Here are 15 films with (100) faces. The columns show minimum direct gap, electron affinity and ionisation energy. These are calculated values. The method is HSE06, and the program is the unnamed code. These calculations used fixed structures. They had been relaxed earlier with PBE.

```
crystal          crystal structure    film  minimum direct gap (eV)  electron affinity (eV)  ionisation energy (eV)
Sr2HfSnO6(100)                I4/m   5.8 Å                     4.42                     2.0                    6.34
GaIn4As5(100)                 Imm2   8.6 Å                     1.42                     3.9                    5.33
ZnCd4Te5(100)                 Imm2   9.2 Å                     2.21                     3.6                    5.82
YSc4N5(100)                   C2/m  18.8 Å                     1.16                     3.1                    4.28
SrZrTiPbO6(100)                I-4  11.4 Å                     3.89                     2.7                    6.61
SrTiO3(100)                 I4/mcm   8.3 Å                     3.90                     3.2                    7.08
Sc3GaN4(100)                I4/mmm   4.5 Å                     2.47                     1.9                    4.33
NbAlO4(100)                   C2/m  17.5 Å                     4.85                     4.0                    8.74
Al2O3(100)                    Pbcn   3.5 Å                     4.67                     2.6                    7.22
Mg2SnO4(100)                  Pbam   7.8 Å                     3.35                     4.5                    7.66
Pb6Te2SeS3(100)               C2/m  19.8 Å                     0.97                     3.9                    4.87
Y2Sc2InN5(100)                C2/m  14.4 Å                     1.03                     2.9                    3.11
SnO2(100)                 P4_2/nmc   7.2 Å                     1.77                     6.1                    7.73
PbSbClO2(100)                 Cmcm  11.4 Å                     2.75                     4.0                    6.76
SrCaSi(100)                   Pnma   8.1 Å                     0.57                     1.8                    2.40
```

Compare the ionisation energy with the minimum direct gap. Crystals with a higher ionisation energy mostly have a larger minimum direct gap too. This is a tendency, not a rule. SnO2(100) and Sr2HfSnO6(100) break this trend. SnO2(100) has the higher ionisation energy of the two, 7.73 eV against 6.34 eV. Yet its minimum direct gap is smaller: 1.77 eV against 4.42 eV. Among these crystals, NbAlO4(100) has the largest minimum direct gap. SrCaSi(100) has the smallest one.